**Crystals that contain magnesium: band gaps**

Calculated band gaps are tabulated for 18 crystals that contain magnesium. Calculations were done with LAK in VASP. Relaxation of the structures was done earlier, with PBEsol, a different method. The mean atomic mass is given by the chemical formula alone and was not calculated. Calculations like these leave open whether all of the crystals can be made. Some of them are only known on paper.

| crystal | mean atomic mass (u) | band gap (eV) |
|---|---|---|
| MgSO4 (Cmcm) | 20.1 | 6.55 |
| Mg4ZnO5 (R-3m) | 24.3 | 4.46 |
| MgMoO4 (Cmcm) | 30.7 | 4.34 |
| Mg4ZnCdO6 (Cm) | 30.9 | 2.96 |
| Mg2SnO4 (Pbam) | 33.0 | 3.94 |
| Mg4ZrHfO8 (C2/m) | 35.4 | 4.76 |
| Mg2ZnCdO4 (P-4m2) | 36.3 | 2.00 |
| Mg2CdS3 (I-4m2) | 42.9 | 3.45 |
| SrMgHfTiO6 (Pmm2) | 43.4 | 3.36 |
| Mg4TeSeS2 (Imma) | 46.0 | 1.38 |
| MgCdS2 (P3m1) | 50.2 | 2.91 |
| MgCd2S3 (Immm) | 57.6 | 1.61 |
| SrMgHfPbO6 (Pmm2) | 59.4 | 1.88 |
| MgZn4Se5 (R3m) | 68.1 | 2.51 |
| Mg2Cd6Te3Se4S (Cm) | 90.9 | 1.59 |
| MgHgSe2 (P3m1) | 95.7 | 0.89 |
| Mg3Cd4Te6Se (Cm) | 97.7 | 2.04 |
| Mg2Hg3Te5 (Imm2) | 128.8 | 0.83 |

Where the mean atomic mass is higher, the band gap is usually smaller. Compare Mg3Cd4Te6Se (mean atomic mass 97.7 u, band gap 2.04 eV) with Mg4TeSeS2 (mean atomic mass 46.0 u, band gap 1.38 eV). Mg3Cd4Te6Se has the higher mean atomic mass, yet the larger band gap. The 9 crystals that contain oxygen have a mean band gap of 3.81 eV, the others a mean of 1.91 eV. The largest band gap is found for MgSO4 (6.55 eV), the smallest for Mg2Hg3Te5 (0.83 eV).